Calculated volume per atom and density of crystals that contain cadmium

For 10 crystals that contain cadmium, the volume per atom and density were calculated with SevenNet-0. The calculations were run in SevenNet, and the results are collected in the table below. Unlike the other columns, the mean atomic mass comes from the formula alone.

```
crystal             mean atomic mass (u)  volume per atom (Å³)  density (g/cm³)
CdCO3 (R-3c)                       34.48                  12.0            4.764
CdGeAs2 (Amm2)                     83.72                  26.8            5.187
CdSnSeS (P4/mmm)                   85.54                  24.3            5.837
CaCd2P2 (P-3m1)                    65.37                  22.9            4.749
CaCdCo4O8 (F-43m)                  36.87                  11.0            5.583
ZnCdSeS (Pmm2)                     72.21                  24.8            4.836
SrCd2As2 (P-3m1)                   92.46                  26.7            5.751
Cd3Pb3Te3SeS2 (Cm)                123.73                  28.1            7.324
Cd5S4O (I-4m2)                     70.63                  24.2            4.848
CdCu2SnS4 (I-42m)                  60.81                  21.8            4.639
```

The volume per atom ranges from 11.0 Å³ for CaCdCo4O8 to 28.1 Å³ for Cd3Pb3Te3SeS2. Crystals with a higher mean atomic mass tend to have a larger volume per atom as well.

The tendency does not hold for CdSnSeS and CdGeAs2: CdSnSeS has the higher mean atomic mass, 85.54 u against 83.72 u, but a smaller volume per atom, 24.3 Å³ against 26.8 Å³. Among the 3 entries that contain oxygen, the mean volume per atom is 15.7 Å³. Among the other entries, it is 25.1 Å³.